The table below lists lattice parameter c, formation energy, density and density of states near the Fermi level for 9 crystals of space group C2 that contain gold. All values were calculated with PBEsol in the unnamed plane-wave code.

| crystal | c (Å) | formation energy (eV/atom) | density (g/cm³) | DOS within 0.2 eV of the Fermi level (states/eV per atom) |
|---|---|---|---|---|
| Au5Sn | 5.648 | -0.063 | 17.079 | 0.279 |
| CuAuSn6Bi2 | 6.486 | -0.032 | 9.173 | 0.465 |
| AgAuSn3 | 6.235 | -0.067 | 9.542 | 0.369 |
| AuPd5C2 | 5.511 | 0.237 | 11.876 | 0.326 |
| Cu4AuSn | 5.216 | -0.019 | 11.287 | 0.263 |
| AgAuSn6Bi2 | 6.584 | -0.036 | 9.169 | 0.469 |
| AgAuPb3 | 7.079 | 0.041 | 12.266 | 0.425 |
| NiAuSn6Bi2 | 6.466 | -0.097 | 9.343 | 0.468 |
| In3AgAu | 5.727 | -0.067 | 9.751 | 0.399 |

Among these crystals, AgAuPb3 has the largest lattice parameter c (7.079 Å) and Cu4AuSn the smallest (5.216 Å). As a general tendency, the lattice parameter c is larger in crystals whose density of states near the Fermi level is higher. The trend does not hold for NiAuSn6Bi2 and AgAuPb3. Although NiAuSn6Bi2 has the higher density of states near the Fermi level (0.468 states/eV per atom versus 0.425 states/eV per atom), its lattice parameter c of 6.466 Å is smaller than the 7.079 Å of AgAuPb3.

These results do not tell us if every crystal listed can be made. Some exist only on paper.